# Table of crystals that contain tantalum with their maximum zone-centre phonon frequency without LO shift, formation energy, minimum optical phonon frequency and mean nearest-neighbour distance

Here are 9 crystals that contain tantalum with their maximum zone-centre phonon frequency without LO shift, formation energy, minimum optical phonon frequency and mean nearest-neighbour distance. The values come from SevenNet-0 calculations run in SevenNet 0.13.0.

```
crystal             max. phonon at Γ, no LO shift (cm⁻¹)  formation energy (eV/atom)  min. optical phonon at Γ (cm⁻¹)  mean nearest-neighbour distance (Å)
K3TaNb2O9 (P4/mmm)                                 779.0                     −2.5469                             −192                               2.1892
Ta2S5 (Cmmm)                                       414.4                     −0.7206                             −128                               2.3517
Ta5P6 (P6_3/mcm)                                   352.3                     −0.8155                              −42                               2.4802
Ta2NbGe6 (C222)                                    222.1                     −0.2934                               72                               2.6836
Hf2TiTaSi4 (Pm)                                    381.7                     −0.7567                               76                               2.5373
BaTaSbO6 (P312)                                    682.5                     −2.4821                               85                               2.0974
TaAl2Ru (I-4m2)                                    298.3                     −0.4766                              100                               2.7819
Ba2TiTaO6 (Fm-3m)                                  640.7                     −3.0692                              108                               2.2075
TaNbAsP (Imm2)                                     315.1                     −0.7436                              114                               2.5606
```

Going up in maximum zone-centre phonon frequency without LO shift, the mean nearest-neighbour distance mostly goes down: a higher maximum zone-centre phonon frequency without LO shift tends to come with a smaller mean nearest-neighbour distance. K3TaNb2O9 and BaTaSbO6 go against it. The maximum zone-centre phonon frequency without LO shift of K3TaNb2O9 is higher than that of BaTaSbO6 (779.0 cm⁻¹ and 682.5 cm⁻¹), but the mean nearest-neighbour distance of K3TaNb2O9 is larger: 2.1892 Å compared with 2.0974 Å. At the top end for maximum zone-centre phonon frequency without LO shift is K3TaNb2O9 with 779.0 cm⁻¹. At the bottom is Ta2NbGe6 with 222.1 cm⁻¹. Negative entries in the phonon table are the usual way of listing imaginary frequencies, so any of them means this form of the structure is not stable.